**The band gap and density of crystals of space group I-4m2 that contain silicon**

Calculations with PBE in Quantum ESPRESSO have given us the band gap and density of 10 crystals of space group I-4m2 that contain silicon, which are set out in the table below.

```
crystal    band gap (eV)  density (g/cm³)
Si2Pb               0.00             5.43
LuNbSi2O8           2.75             5.71
ZrHfSi2O8           4.68             5.65
GaSi                0.00             4.72
Si5Ge               0.57             2.82
Si4GeSn             0.30             3.63
YNbSi2O8            2.63             4.48
InSi                0.00             5.47
SrZnPdSi2           0.00             5.59
TaSi                0.00            10.28
```

We see no clear relation between the density and the band gap in this table. Although the density of ZrHfSi2O8 (5.65 g/cm³) is very close to that of SrZnPdSi2 (5.59 g/cm³), the two differ clearly in band gap, with 4.68 eV against 0.00 eV. As is usual for PBE, the calculated band gaps are expected to be smaller than those found by measurement. PBE usually gives volumes slightly larger than measured, and so densities that are slightly too low.